### Point defects in crystals that contain magnesium: maximum atomic spin moment and gap between filled and empty levels

The table lists the maximum atomic spin moment and gap between filled and empty levels of 7 point defects in crystals that contain magnesium, calculated with PBE in CP2K. The crystal structures had been relaxed beforehand with PBEsol.

```
crystal	crystal structure	defect	max. spin moment of an atom (μB)	gap between filled and empty levels (eV)
Mg3FeF8	Cmmm	F vacancy (site 1 of 3), cell of 23 atoms	3.827	0.24
MgGa2O4	Imma	Mg vacancy, cell of 27 atoms	0.405	0.00
MgCdSn2O6	R3	Ga-doped, cell of 40 atoms	0.120	0.00
Mg3NiF8	P2/m	F vacancy (site 3 of 4), cell of 23 atoms	1.380	0.85
Mg4HfN4	P-43m	N interstitial, cell of 37 atoms	0.532	0.25
Mg2TiSiO6	R3	Ga-doped, cell of 40 atoms	0.097	0.00
Mg3H3N	Pm-3m	Cu-doped, cell of 28 atoms	0.502	0.73
```

Of the entries, 3 contain oxygen. Their mean gap between filled and empty levels is 0.00 eV, compared with 0.52 eV for the remainder. A larger gap between filled and empty levels mostly goes with a larger maximum atomic spin moment. Cu-doped Mg3H3N has a larger gap between filled and empty levels than the F vacancy in Mg3FeF8, 0.73 eV against 0.24 eV, but a smaller maximum atomic spin moment, 0.502 μB against 3.827 μB. This runs against the trend.